# Calculated net spin moment per atom, volume per atom and formation energy for crystals of space group Ibam

Logged here are 10 crystals of space group Ibam with their net spin moment per atom, volume per atom and formation energy, computed at the PBE level using VASP. Mean atomic masses are worked out from the formulae alone and are not part of the computed results.

```
crystal	net moment per atom (μB)	mean atomic mass (u)	volume per atom (Å³)	formation energy (eV/atom)
La2Fe3Ge5	0.35	80.9	17.9	-0.46
Zr2Co4Si5	0.00	50.8	13.4	-0.57
Y2Fe3Ge5	0.20	70.8	16.5	-0.48
Sc2Fe3Ge5	0.00	62.1	15.3	-0.41
V2Cr2Fe2Si5	0.27	41.6	12.0	-0.44
Sr2Mn3Ge5	0.92	70.3	19.9	-0.24
Ba2Fe2CuP4	0.00	63.8	21.3	-0.70
Ba2Co3P4	0.00	63.9	21.6	-0.79
Zr2Mn4Si5	0.00	49.3	13.8	-0.59
K2VPbAs2	0.21	81.0	30.4	-0.26
```

By and large, the formation energy rises with the net spin moment per atom. Crystals whose net spin moment per atom is larger tend to have a formation energy that is higher. Compare Y2Fe3Ge5 and Sc2Fe3Ge5. Although Y2Fe3Ge5 has the larger net spin moment per atom (0.20 μB, with 0.00 μB for Sc2Fe3Ge5), its formation energy is lower, at -0.48 eV/atom against -0.41 eV/atom.